Table of distance to the site's neighbours, maximum gap near the Fermi level and change in volume per atom for lithium-doped crystals

Calculations with r2SCAN in the unnamed plane-wave code yield the distance to the site's neighbours, maximum gap near the Fermi level and change in volume per atom of 14 lithium-doped crystals, which the table collects.

```
crystal	crystal structure	defect	mean distance to neighbours (Å)	max. gap near the Fermi level (eV)	change in volume (%)
GeO2	P3_121	Li-doped, cell of 27 atoms	1.88	2.24	1.225
Ag2HgSiTe2Se2	C2	Li-doped, cell of 32 atoms	2.69	0.47	-0.863
B	R-3m	Li-doped, cell of 48 atoms	2.05	0.30	0.470
Mg3ZnO4	Cmmm	Li-doped, cell of 48 atoms	2.16	4.28	-0.451
GaAs	wurtzite	Li-doped, cell of 36 atoms	2.46	0.93	-0.102
SnS2	Fd-3m	Li-doped, cell of 24 atoms	2.66	1.28	-0.257
Mg2ZnO3	P-3m1	Li-doped, cell of 54 atoms	2.16	4.15	-0.554
CuInS2	I-42d	Li-doped, cell of 32 atoms	2.40	0.51	0.756
ZnCd3O4	P-43m	Li-doped, cell of 32 atoms	2.02	0.49	-0.549
PbTiO3	P4mm	Li-doped, cell of 30 atoms	2.16	1.22	0.208
ZnAg2I4	Pmn2_1	Li-doped, cell of 28 atoms	2.74	2.66	-1.003
Zn3N2	Ia-3	Li-doped, cell of 40 atoms	2.13	0.28	-0.715
Mg2AsI	P3m1	Li-doped, −0.75% biaxial strain in the (0001) plane, cell of 36 atoms	2.51	1.27	0.040
Pb7Te2S5	C2/m	Li-doped, cell of 28 atoms	3.04	0.77	-1.260
```

No crystal here exceeds Li-doped Mg3ZnO4 in maximum gap near the Fermi level, and none falls below Li-doped Zn3N2. In this table, the distance to the site's neighbours and the maximum gap near the Fermi level are not related in any clear way. Taking the 3 crystals that contain magnesium as a group, their mean maximum gap near the Fermi level is 3.23 eV, against 1.01 eV for all others.